We calculate the longitudinal speed of sound, Poisson's ratio and density of 11 crystals of space group I-4 with WC, using SIESTA, and collect the results in the table below. Whether all of these crystals can be made remains open, since calculations of this kind do not show it. Some exist only on paper.

```
crystal     longitudinal speed of sound (km/s)  Poisson's ratio  density (g/cm³)
MgHgPb2As4                                 3.2           0.3406            6.481
GaInHgTe4                                  2.9           0.2733            6.472
GaInAg2Te4                                 3.4           0.3564            5.882
AlGaAg2Te4                                 3.6           0.3654            5.669
Al2CuAuSe4                                 4.0           0.3952            5.656
ZnCdSn2Sb4                                 3.5           0.3080            5.615
InTlAg2S4                                  3.8           0.3975            5.555
MgHgSn2As4                                 3.8           0.3270            5.553
Li2LuYF8                                   4.9           0.3585            5.048
MgCdSi2As4                                 4.9           0.3031            4.262
ZnCu2SiS4                                  5.9           0.3356            4.091
```

The table shows a tendency for density to fall where longitudinal speed of sound rises. One departure is seen for Al2CuAuSe4, whose longitudinal speed of sound of 4.0 km/s is higher than the 3.8 km/s of InTlAg2S4, while its density of 5.656 g/cm³ is higher than the 5.555 g/cm³ of InTlAg2S4. The 3 crystals that contain mercury have a mean density of 6.169 g/cm³, the others one of 5.222 g/cm³.